Below are the Poisson's ratio and elastic constant C11 of 7 crystals of four elements. All values come from SevenNet-0+D3(BJ) calculations run in SevenNet 0.13.0.

```
crystal    structure  Poisson's ratio  C11 (GPa)
BiSbTeSe2        R3m            0.350      69.21
Ba2AgSbO6       I4/m            0.341     168.70
InCdAsTe         R3m            0.376      56.41
BaSrZr2O6      Fm-3m            0.263     314.33
Mg4ZnCdO6      P-3m1            0.289     255.90
WMoSe2S2       P-6m2            0.332     164.19
LaZnPO        P4/nmm            0.295     142.24
```

Looking across the table, Poisson's ratio tends to fall as elastic constant C11 rises, although the trend is not strict. For Ba2AgSbO6 and LaZnPO, things go the other way: Ba2AgSbO6 leads in elastic constant C11 with 168.70 GPa against 142.24 GPa, but its Poisson's ratio is higher, at 0.341 compared with 0.295. Ranked by Poisson's ratio, InCdAsTe stands at the top with 0.376 and BaSrZr2O6 at the bottom with 0.263. The 4 crystals that contain oxygen have a mean Poisson's ratio of 0.297, and the others one of 0.353.